## Results for crystals that contain tantalum: longitudinal speed of sound, shear modulus and volume per atom

The table below lists the longitudinal speed of sound, shear modulus and volume per atom of 11 crystals that contain tantalum, calculated with MACE-MPA-0 in MACE.

```
crystal     structure  longitudinal speed of sound (km/s)  shear modulus (GPa)  volume per atom (Å³)
TaNb5N6           P-6                                 7.3                  100                  11.5
ZrTaCo4Si4       C2/m                                 6.7                  113                  13.0
Ta3NbCr8         P3m1                                 5.5                   76                  14.0
TaNbAl6          C2/m                                 7.3                  116                  15.3
Ta3Si4Ge2          C2                                 6.5                  142                  15.0
ScTaO4          I-4m2                                 6.3                   56                  13.5
TiTaSi           Ima2                                 5.8                   94                  15.8
Hf2TaC2N        P-3m1                                 6.4                  195                  11.7
TaNbH2O6         C2/c                                 4.3                   19                  13.2
LaTa2AlO8          Cm                                 5.0                   25                  14.8
Hf2TiTaO8          P2                                 5.4                   42                  13.4
```

Of all crystals in the table, Hf2TaC2N has the highest shear modulus (195 GPa), and TaNbH2O6 has the lowest shear modulus (19 GPa). If you compare the shear modulus and the longitudinal speed of sound column, you will see that a higher shear modulus mostly goes with a higher longitudinal speed of sound. Not every pair fits. Take Hf2TaC2N (shear modulus 195 GPa, longitudinal speed of sound 6.4 km/s) and TaNb5N6 (shear modulus 100 GPa, longitudinal speed of sound 7.3 km/s): Hf2TaC2N has the higher shear modulus, yet its longitudinal speed of sound is lower. If you split the table into the 4 crystals that contain oxygen and the rest, the mean shear modulus is 36 GPa for the first group and 119 GPa for the second.